### Computed distance to the site's neighbours, change in volume per atom and maximum gap near the Fermi level for potassium-doped crystals

For 10 potassium-doped crystals, the table gives distance to the site's neighbours, change in volume per atom and maximum gap near the Fermi level as calculated with PBEsol in the unnamed code.

```
crystal	crystal structure	defect	mean distance to neighbours (Å)	change in volume (%)	max. gap near the Fermi level (eV)
Ba3AlAs3	Cmce	K-doped, cell of 28 atoms	3.44	-0.2	0.7
RbCOF3	P2_1/c	K-doped, cell of 48 atoms	3.13	-1.3	6.3
Na2PS3	C2/m	K-doped, cell of 36 atoms	3.03	2.7	2.7
Ba4Ti2PtO10	Cmce	K-doped, cell of 34 atoms	2.90	0.5	2.1
Cs3RbF4	Pm-3m	K-doped, cell of 32 atoms	2.86	-0.6	5.2
LaAlO3	R-3c	K-doped, cell of 40 atoms	2.75	-0.2	3.9
SrSiO3	cubic perovskite	K-doped, cell of 40 atoms	2.61	-0.1	3.0
TiO2	I4_1/amd	K-doped, cell of 30 atoms	2.56	10.6	1.8
HfSiO4	I4_1/amd	K-doped, cell of 48 atoms	2.46	3.5	5.0
LiO	P6_3/mmc	K-doped, cell of 32 atoms	2.29	11.1	2.0
```

The distance to the site's neighbours is largest for K-doped Ba3AlAs3 (3.44 Å) and smallest for K-doped LiO (2.29 Å). Crystals with a larger change in volume per atom mostly have a smaller distance to the site's neighbours, though not without exceptions. Against the trend, the distance to the site's neighbours of K-doped Na2PS3 (3.03 Å) is larger than that of K-doped LaAlO3 (2.75 Å), even though the change in volume per atom of K-doped Na2PS3 is larger, 2.7 % against −0.2 %. Taking the 7 crystals that contain oxygen as one group, their mean distance to the site's neighbours is 2.67 Å, against 3.11 Å for the rest.